For 9 crystals of two elements, the density, Young's modulus, elastic constant C13 and elastic constant C11 were calculated with PET-OMAD-S using UPET 0.3.1, and the results are collected in the table below.

<table>
<tr><th>crystal</th><th>structure</th><th>density (g/cm³)</th><th>Young's modulus (GPa)</th><th>C13 (GPa)</th><th>C11 (GPa)</th></tr>
<tr><td>HfPd2</td><td>I4/mmm</td><td>13.14</td><td>133.71</td><td>125</td><td>195.27</td></tr>
<tr><td>AuPd4</td><td>R-3m</td><td>13.77</td><td>104.25</td><td>143</td><td>249.38</td></tr>
<tr><td>AgSe3</td><td>P4/mmm</td><td>6.56</td><td>29.43</td><td>20</td><td>152.64</td></tr>
<tr><td>TaAu</td><td>P4/mmm</td><td>18.60</td><td>208.42</td><td>169</td><td>279.71</td></tr>
<tr><td>Nb2W3</td><td>I4/mmm</td><td>14.96</td><td>220.73</td><td>164</td><td>351.87</td></tr>
<tr><td>Al3Cu</td><td>R-3m</td><td>4.08</td><td>69.46</td><td>79</td><td>115.14</td></tr>
<tr><td>Al3W2</td><td>I4/mmm</td><td>9.74</td><td>111.02</td><td>110</td><td>176.45</td></tr>
<tr><td>BP</td><td>wurtzite</td><td>3.00</td><td>321.84</td><td>42</td><td>359.83</td></tr>
<tr><td>Al7In</td><td>P4/mmm</td><td>3.63</td><td>64.21</td><td>61</td><td>101.93</td></tr>
</table>

As a rule, though not without exceptions, the crystals with a higher Young's modulus are also those with a higher elastic constant C11. One departure from the trend involves HfPd2 and AuPd4. The Young's modulus is 133.71 GPa for HfPd2 and 104.25 GPa for AuPd4, whereas the elastic constant C11 is 195.27 GPa and 249.38 GPa respectively, so the elastic constant C11 of HfPd2 is lower despite its higher Young's modulus.